Calculated minimum direct gap and effective hole mass of crystals that contain cadmium

For 11 crystals that contain cadmium, we worked out the minimum direct gap and effective hole mass. The method was RPBE, and the program was SIESTA. The table shows the values. The structures used here come from an earlier relaxation with PBEsol. Unlike the other columns, the mean atomic mass is not calculated. It is taken from the formula.

```
crystal      structure  minimum direct gap (eV)  mean atomic mass (u)  hole mass (mₑ)
Mg4Cd4Te7Se       P3m1                    1.512                 94.94             0.3
CdCu2SiSe4         I-4                    0.773                 72.93             0.3
MgZn3CdSe5         R3m                    1.395                 72.77             0.4
MgCdGeSnO6          R3                    1.732                 42.40             2.0
MgZn3CdTe5         R3m                    1.384                 97.09             0.3
CdSnO3             R-3                    1.391                 55.82             2.6
MgCd3Hg3Te7        R3m                    0.421                132.61             0.1
MgZn3CdS5          R3m                    2.120                 49.32             0.6
Zn4Cd4Te7Se       P3m1                    1.186                105.21             0.2
Zn4Cd3SnO8          Cm                    1.387                 52.84             1.0
MgCd3Se3S          R3m                    1.277                 78.81             0.3
```

Crystals with a higher mean atomic mass mostly have a smaller effective hole mass. This is a trend, not a strict rule. An exception is CdSnO3. Its mean atomic mass is higher than that of MgZn3CdS5, at 55.82 u against 49.32 u. Its effective hole mass is larger, though, at 2.6 mₑ against 0.6 mₑ. Taking only the 3 crystals that contain oxygen, the mean effective hole mass is 1.9 mₑ. Taking all the others, it is 0.3 mₑ. We can follow one element down its group: MgZn3CdS5 0.6 mₑ, MgZn3CdSe5 0.4 mₑ, MgZn3CdTe5 0.3 mₑ. The effective hole mass drops from each crystal to the next.